For each of 14 silicon vacancies, the table shows the outward shift of the neighbours, maximum shift of a host atom and defect formation energy. These figures were computed with SevenNet-0+D3(BJ), using SevenNet.

```
crystal,crystal structure,defect,mean outward shift of neighbours (Å),max. shift of a host atom (Å),defect formation energy (eV)
SiSn7,P-43m,"Si vacancy, cell of 31 atoms",-0.300,0.30,0.478
Lu2Si2O7,P4_12_12,"Si vacancy, cell of 43 atoms",-0.361,1.74,12.176
Si3GeO8,C2,"Si vacancy (site 2 of 2), cell of 47 atoms",-0.206,0.99,14.732
Si2GeSnO8,Cmmm,"Si vacancy, cell of 23 atoms",0.154,0.27,14.099
Si3SnO8,C2,"Si vacancy (site 1 of 2), cell of 23 atoms",-0.277,0.54,15.589
SiO2,P4_2/mnm,"Si vacancy, +1.2% biaxial strain in the (001) plane, cell of 23 atoms",0.121,0.17,15.210
MgSiO3,C2/m,"Si vacancy, cell of 29 atoms",0.186,0.82,10.929
SiC,P6_3mc,"Si vacancy (site 3 of 3), cell of 47 atoms",0.099,0.14,8.422
Si3Ge3N8,Imm2,"Si vacancy (4-fold site), cell of 27 atoms",0.344,0.59,9.126
SiP2,Pbam,"Si vacancy (site 2 of 2), cell of 47 atoms",-0.591,2.11,0.896
Si2N2O,Cmc2_1,"Si vacancy, cell of 29 atoms",0.081,0.22,12.841
TiSiO4,Cmmm,"Si vacancy, cell of 23 atoms",0.227,0.36,13.425
Si2GeSn3N8,Imm2,"Si vacancy, cell of 27 atoms",0.500,0.89,7.454
SnSiO4,Cmmm,"Si vacancy, cell of 23 atoms",0.205,0.37,13.498
```

No clear trend links the maximum shifts of a host atom to the outward shifts of the neighbours in these data. Splitting the table helps here. The 3 crystals that contain nitrogen have a mean outward shift of the neighbours of 0.308 Å, the others one of -0.068 Å. These energies are for neutral defects. The pure elements serve as the source and sink of atoms.